# Calculation results for point defects in crystals that contain carbon, density of states near the Fermi level and substitution energy

Below are 19 point defects in crystals that contain carbon. For each, the density of states near the Fermi level and substitution energy were calculated. The calculations used PBE in GPAW 26.7.0.

```
crystal	crystal structure	defect	DOS within 0.4 eV of the Fermi level (states/eV per atom)	substitution energy (eV)
Si5C	P3m1	P-doped, cell of 24 atoms	0.111	-2.093
Ti4C3	R-3m	P-doped, cell of 28 atoms	0.652	-1.376
Hf6CN5	P-3m1	O-doped, cell of 36 atoms	0.269	-1.304
Zr4AlCdC2	P-6m2	Sn-doped, −0.75% biaxial strain in the (0001) plane, cell of 32 atoms	0.514	-0.802
KAgMo2C2	P-6m2	Pt-doped, cell of 24 atoms	0.674	-0.721
YCI	–	Br-doped, sheet, cell of 24 atoms	0.237	-0.605
ZrTaC2	P4/mmm	Ti-doped, −1.6% biaxial strain in the (001) plane, cell of 32 atoms	0.255	-0.290
TiTaNbC3	P3m1	Hf-doped, cell of 24 atoms	0.328	0.006
Ta2Si3C5	R3m	As-doped, cell of 30 atoms	0.232	0.210
Si3GeSnC3	P3m1	N-doped, cell of 32 atoms	0.176	0.236
Ti2C	R-3m	P-doped, cell of 36 atoms	0.670	0.606
Ti3Ta3Si2C4	P3m1	V-doped, cell of 48 atoms	0.372	0.651
MoSi2C3	P3m1	Al-doped, cell of 48 atoms	0.288	0.846
LaB4C2	Amm2	Cl-doped, cell of 28 atoms	0.129	0.919
HfMoC	P3m1	Mn-doped, cell of 27 atoms	0.562	1.490
TiNb2C3	Immm	Cl-doped, cell of 30 atoms	0.332	1.548
WSi2C3	P3m1	As-doped, cell of 48 atoms	0.297	2.820
TaSiC2	P3m1	Sb-doped, cell of 32 atoms	0.308	3.607
TaNbCN	R3m	Sb-doped, cell of 28 atoms	0.312	5.776
```

In substitution energy, Sb-doped TaNbCN leads the table with 5.776 eV. P-doped Si5C comes last with −2.093 eV. Sorting by the density of states near the Fermi level does not sort the substitution energy in any clear way.

Defect energies refer to exchange of atoms with the pure elements. The defects are neutral.